Calculated values, PBEsol in GPAW 26.7.0: ionisation energy, band gap and electron affinity for 10 films with (101) faces that contain sulfur, one row per crystal.

```
crystal          crystal structure                    film  ionisation energy (eV)  band gap (eV)  electron affinity (eV)
LiCuS(101)                P4_2/mmc                   9.5 Å                     3.5           0.84                     2.6
Bi2SO2(101)                 I4/mmm                   7.3 Å                     4.7           1.95                     2.8
Sc2BiSBrO3(101)                  –   7 Å, S at the surface                     6.5           2.88                     3.6
ZnGa2TeS3(101)                   –  9 Å, Te at the surface                     5.5           1.47                     4.0
ZnGa2S4(101)                 I-42m                  13.9 Å                     6.3           1.96                     4.3
Hf3S2O4(101)                     –   9 Å, S at the surface                     7.0           2.29                     4.7
PtS(101)                  P4_2/mmc                  12.1 Å                     5.4           0.45                     4.9
Zr5S2O8(101)                     –  15 Å, S at the surface                     7.1           2.11                     5.0
Pt3S2O(101)                      –   9 Å, O at the surface                     5.3           0.27                     5.0
Pt3SeS2(101)                     –  9 Å, Se at the surface                     5.2           0.16                     5.0
```

On the whole the ionisation energy goes up with the band gap, with some exceptions. Compare Bi2SO2(101) and PtS(101). The band gap of Bi2SO2(101) is larger (1.95 eV against 0.45 eV), and still its ionisation energy is lower (4.7 eV against 5.4 eV).